## Minimum direct gaps of crystals that contain germanium

For 11 crystals that contain germanium, minimum direct gaps were calculated with HSE03 using VASP. The results are listed below. Crystal structures were relaxed beforehand with r2SCAN+rVV10. Mean atomic mass comes directly from the chemical formula, not from the calculations.

```
crystal     structure  minimum direct gap (eV)  mean atomic mass (u)
GeSb2Se4          R3m                      0.3                 90.29
GeSb4Te7        P-3m1                      0.4                121.07
GeBi2Se4          R3m                      0.4                115.21
ScGe2BiS5         R3m                      0.5                 62.17
ScGe2BiTe5        R3m                      0.7                115.24
Ge2BiSbTe5       P3m1                      0.7                123.78
GeBiSb3S7        P3m1                      0.8                 72.61
In2Ge2S5        P-3m1                      1.1                 59.47
Ge2SeS           Amm2                      1.1                 64.07
Zn3GeO4           R3m                      1.7                 41.60
CdGeO2         P4/nmm                      2.3                 54.26
```

Of all entries, CdGeO2 shows the largest minimum direct gap and GeSb2Se4 the smallest: 2.3 eV against 0.3 eV. The table shows a tendency for minimum direct gap to be smaller where mean atomic mass is higher. Ge2BiSbTe5 and GeSb2Se4 run against this tendency. Ge2BiSbTe5 has the higher mean atomic mass, 123.78 u against 90.29 u, yet its minimum direct gap is larger: 0.7 eV against 0.3 eV. The 4 crystals that contain antimony have a mean minimum direct gap of 0.6 eV. The others average 1.1 eV.